Computed effective electron mass, band gap and volume per atom, crystals that contain tin

This table gives calculated effective electron mass, band gap and volume per atom of 16 crystals that contain tin. The calculations were done with WC in SIESTA. These results do not establish that all of the crystals can be synthesized, and some exist only as calculated structures.

```
crystal,electron mass (mₑ),band gap (eV),volume per atom (Å³)
Ti2SnO6 (C222),3.04,3.31,20.9
Si3SnO8 (Fmm2),2.13,3.29,20.2
BaZr2SnO6 (Pmm2),0.73,2.88,14.6
Ba4ZrSnO8 (C2/m),0.47,3.13,16.5
Ba4HfSnO8 (C2/m),0.46,3.11,16.4
BaSrTiSnO6 (F-43m),0.45,2.86,13.1
Na2SnCl6 (Fm-3m),0.37,1.79,25.3
Sr2SnO4 (I4/mmm),0.35,2.48,15.0
ZrSnPb2O6 (Pmm2),0.34,2.48,14.3
MgSnO3 (R-3),0.27,2.37,11.6
SiGe2SnO8 (Imm2),0.23,1.18,9.9
Zn4Si2GeSnN8 (P1),0.22,1.95,11.4
Si5Sn3 (P-43m),0.16,0.45,25.4
MgSnN2 (R-3m),0.15,1.62,11.5
Cs2GeSnBr6 (P4/m),0.10,0.36,35.8
SnC (zinc blende),0.08,0.85,16.4
```

At 3.04 mₑ, the effective electron mass of Ti2SnO6 is the largest in the table. At 0.08 mₑ, that of SnC is the smallest. Most crystals with a larger effective electron mass also have a larger band gap, with some exceptions. Compare Na2SnCl6 and ZrSnPb2O6. With 0.37 mₑ, the effective electron mass of Na2SnCl6 is larger than the 0.34 mₑ of ZrSnPb2O6, yet its band gap, 1.79 eV, is smaller than 2.48 eV.